The table lists the minimum direct gap and mean nearest-neighbour distance of 11 crystals that contain aluminium, as calculated with RPBE in VASP 6.6.1.

```
crystal,minimum direct gap (eV),mean nearest-neighbour distance (Å)
Al2O3 (R-3),5.6,1.88
YScAl2O6 (I-42m),3.1,1.97
AlBP2 (P3m1),1.2,2.11
Al2BAs3 (I-4m2),0.8,2.34
AlBN2 (P-4m2),3.1,1.71
Al2BP3 (I-4m2),1.2,2.23
LaYAl2O6 (P4/mmm),3.6,2.04
Al2O3 (R-3c),5.7,1.89
Al2BN3 (I-4m2),3.3,1.78
ScZnAlC2 (P-4m2),0.7,2.24
AlBAs2 (P3m1),0.2,2.22
```

Of the listed crystals, Al2BAs3 has the largest mean nearest-neighbour distance, at 2.34 Å, and AlBN2 the smallest, at 1.71 Å. In general, the minimum direct gap is smaller where the mean nearest-neighbour distance is larger. Not all crystals follow this pattern. For Al2O3 (R-3c), the mean nearest-neighbour distance is 1.89 Å and thus larger than the 1.71 Å of AlBN2, while the minimum direct gap of Al2O3 (R-3c) (5.7 eV) is larger than that of AlBN2 (3.1 eV). Another exception is found for Al2BAs3 and AlBAs2. Although Al2BAs3 has the larger mean nearest-neighbour distance (2.34 Å against 2.22 Å), its minimum direct gap of 0.8 eV is larger than that of AlBAs2 (0.2 eV).